Computed density, minimum optical phonon frequency and mean nearest-neighbour distance for a set of crystals of space group P-4m2

Listed: density, minimum optical phonon frequency and mean nearest-neighbour distance of 12 crystals of space group P-4m2. All values were calculated with PET-OMAD-S in UPET.

```
crystal   density (g/cm³)  min. optical phonon at Γ (cm⁻¹)  mean nearest-neighbour distance (Å)
Si2GeC              3.903                              178                                2.064
ScInN2              5.253                              155                                2.109
GaInN2              6.612                              140                                2.016
ZrHfO4              8.413                               99                                2.061
Ga3InP4             4.352                               61                                2.385
Al6BiSb5            4.581                               40                                2.674
ZnHgSe2             6.937                               34                                2.503
Ga6BiSb5            5.898                               33                                2.655
In6BiSb5            5.943                               29                                2.829
ZnPbTe2             6.071                               27                                2.775
LuAlSnC2            6.733                              −63                                2.321
Li3MgIn4            5.014                              −67                                3.015
```

Si2GeC has the highest minimum optical phonon frequency (178 cm⁻¹) and Li3MgIn4 the lowest minimum optical phonon frequency (−67 cm⁻¹). As a rule, the minimum optical phonon frequency falls as the mean nearest-neighbour distance rises in this table. Against the tendency, the minimum optical phonon frequency of Al6BiSb5 is higher than that of LuAlSnC2 (40 cm⁻¹ against −63 cm⁻¹), although Al6BiSb5 has the larger mean nearest-neighbour distance (2.674 Å against 2.321 Å). A further exception is found for Si2GeC and GaInN2: Si2GeC has the larger mean nearest-neighbour distance (2.064 Å against 2.016 Å), yet its minimum optical phonon frequency is higher than that of GaInN2 (178 cm⁻¹ against 140 cm⁻¹). Where a phonon frequency is given as negative in the table, an imaginary frequency is meant, and the structure cannot be taken as stable in this form.